For 11 phosphorus-doped crystals that contain carbon, substitution energy and distance to the site's neighbours were computed with SevenNet 0.13.0 at the SevenNet-0 level and are collected below.

| crystal | crystal structure | defect | substitution energy (eV) | mean distance to neighbours (Å) |
|---|---|---|---|---|
| C | – | P-doped, sheet, cell of 54 atoms | 1.9 | 1.7217 |
| Si5GeC4 | Cm | P-doped, cell of 30 atoms | 0.9 | 1.8634 |
| SiC | P6_3mc | P-doped, cell of 32 atoms | 1.7 | 2.1918 |
| VSi3C4 | P3m1 | P-doped, cell of 32 atoms | 1.3 | 2.1923 |
| Si4GeC3 | Pmm2 | P-doped, cell of 32 atoms | 0.4 | 2.2692 |
| Si3GeSn2C4 | R3m | P-doped, cell of 30 atoms | -1.0 | 2.3430 |
| TiSiC2 | P3m1 | P-doped, cell of 48 atoms | -0.9 | 2.4050 |
| Nb3CN2 | P-6m2 | P-doped, cell of 24 atoms | 0.4 | 2.4291 |
| ZrHf3C3N | R3m | P-doped, cell of 32 atoms | 0.5 | 2.4622 |
| ZrNbCN | P4/mmm | P-doped, +3.6% biaxial strain in the (001) plane, cell of 32 atoms | 0.0 | 2.4945 |
| ZrHfC2 | R-3m | P-doped, cell of 28 atoms | 0.0 | 2.4966 |

Across the set, substitution energy spans -1.0 eV (P-doped Si3GeSn2C4) to 1.9 eV (P-doped C). A higher substitution energy mostly goes with a smaller distance to the site's neighbours, though not in every case. Compared with P-doped Si3GeSn2C4, P-doped ZrHf3C3N has a higher substitution energy (0.5 eV versus -1.0 eV) and yet a larger distance to the site's neighbours (2.4622 Å versus 2.3430 Å). All defects are neutral, and their energies refer to atoms exchanged with the pure elements.